Computed values for crystals of two elements: Grüneisen parameter and Debye temperature

The following table gathers 9 crystals of two elements. For each of them, the Grüneisen parameter and Debye temperature were obtained by calculation with PBEsol in Quantum ESPRESSO.

```
crystal	Grüneisen parameter at 300 K	elastic Debye temperature (K)
Be2B (antifluorite)	1.10	1240
Ga2O3 (R-3c)	1.42	604
CaSi2 (CdI2 type)	1.15	437
AlRh (NiAs type)	1.97	432
AlCl3 (R-3c)	1.21	424
ReSi (P2_13)	1.80	398
BaSi2 (P4_332)	1.28	324
AgPt (P4/mmm)	2.58	239
SiSe2 (P4_12_12)	0.74	226
```

The Debye temperature spans a range from 226 K for SiSe2 up to 1240 K for Be2B. If one sorts the table by Debye temperature, the Grüneisen parameter shows no clear pattern along the list. A similar Debye temperature does not mean a similar Grüneisen parameter, as CaSi2 and AlRh show. Their Debye temperature is 437 K and 432 K, their Grüneisen parameter 1.15 and 1.97.